## Table of longitudinal speed of sound and maximum zone-centre phonon frequency without LO shift for crystals of space group Pmmm

The data set covers 20 crystals of space group Pmmm. For each of them the longitudinal speed of sound and maximum zone-centre phonon frequency without LO shift were calculated in UPET with PET-OMat-S, and the results are listed in the table.

| crystal | longitudinal speed of sound (km/s) | max. phonon at Γ, no LO shift (cm⁻¹) |
|---|---|---|
| NbCoNiRu | 6.1 | 246 |
| Mn2FePt | 5.2 | 252 |
| FeCoNiPt | 5.0 | 239 |
| Zr2NbMoB8 | 8.9 | 772 |
| CuAuPd4Sn2 | 3.9 | 184 |
| NiS3 | 6.1 | 340 |
| Fe2PdRu | 4.9 | 224 |
| CoNiPtRu | 5.1 | 231 |
| TaCoNiRu | 5.5 | 250 |
| InCuAu2 | 3.1 | 147 |
| NbW2Mo | 5.3 | 269 |
| MnFePdPt | 4.4 | 231 |
| LiLaGeP2 | 4.6 | 341 |
| NiRu3 | 6.4 | 225 |
| Ti2ZnSi | 5.9 | 325 |
| Zn2NiCu | 4.7 | 234 |
| Fe3Pd4Pt | 4.5 | 244 |
| FeNiPdPt | 4.5 | 224 |
| CuPd3 | 4.4 | 210 |
| Ta3As5 | 4.3 | 209 |

Looking at the longitudinal speed of sound and the maximum zone-centre phonon frequency without LO shift side by side, the two tend to increase together: a higher longitudinal speed of sound mostly comes with a higher maximum zone-centre phonon frequency without LO shift. An example that runs the other way is NiRu3, whose longitudinal speed of sound of 6.4 km/s is higher than the 4.6 km/s of LiLaGeP2, while its maximum zone-centre phonon frequency without LO shift, 225 cm⁻¹, is lower than the 341 cm⁻¹ found for LiLaGeP2.

The longitudinal speed of sound is highest for Zr2NbMoB8, with 8.9 km/s, and lowest for InCuAu2, with 3.1 km/s. The 3 crystals that contain niobium have a mean longitudinal speed of sound of 6.8 km/s, compared with 4.9 km/s for the rest.